Here we have 10 films with (010) faces. For each one, the surface energy, net spin moment per atom, mean nearest-neighbour distance and work function were calculated with PBEsol in Quantum ESPRESSO.

| crystal | crystal structure | film | surface energy (J/m²) | net moment per atom (μB) | mean nearest-neighbour distance (Å) | work function (eV) |
|---|---|---|---|---|---|---|
| Fe3Co(010) | Cmmm | 5.9 Å | 2.751 | 2.400 | 2.398 | 5.0 |
| FeCoNi(010) | Imm2 | 3.5 Å | 2.800 | 1.817 | 2.382 | 4.8 |
| CrF2(010) | P2_1/c | 11.6 Å | 0.887 | 1.333 | 1.955 | 4.3 |
| CoNiPt(010) | Imm2 | 3.6 Å | 2.556 | 1.062 | 2.422 | 5.0 |
| Mn2AsP(010) | Pmc2_1 | 17.7 Å | 2.193 | 0.864 | 2.273 | 3.8 |
| MgFeF4(010) | Cmmm | 10.2 Å | 0.627 | 0.667 | 1.969 | 4.4 |
| SrFeCuO3(010) | Amm2 | 5.9 Å | 0.834 | 0.610 | 1.948 | 3.8 |
| Nb2CrCN2(010) | Imm2 | 4.3 Å | 1.342 | 0.290 | 2.043 | 3.6 |
| TiVO4(010) | Cmmm | 9.8 Å | 0.534 | 0.167 | 1.874 | 5.2 |
| V2CoSe4(010) | C2/m | 5.0 Å | 0.690 | 0.143 | 2.324 | 5.0 |

In the table, Fe3Co(010) has the largest net spin moment per atom. That value is 2.400 μB. At the other end sits V2CoSe4(010), with 0.143 μB. Put the surface energy next to the net spin moment per atom. Where the surface energy is higher, the net spin moment per atom is mostly larger as well. Mn2AsP(010) and CrF2(010) break the pattern. The surface energy of Mn2AsP(010) is higher: 2.193 J/m² against 0.887 J/m². But its net spin moment per atom is smaller: 0.864 μB against 1.333 μB. 4 of the crystals contain iron. Their average net spin moment per atom comes to 1.373 μB. The other crystals average 0.643 μB.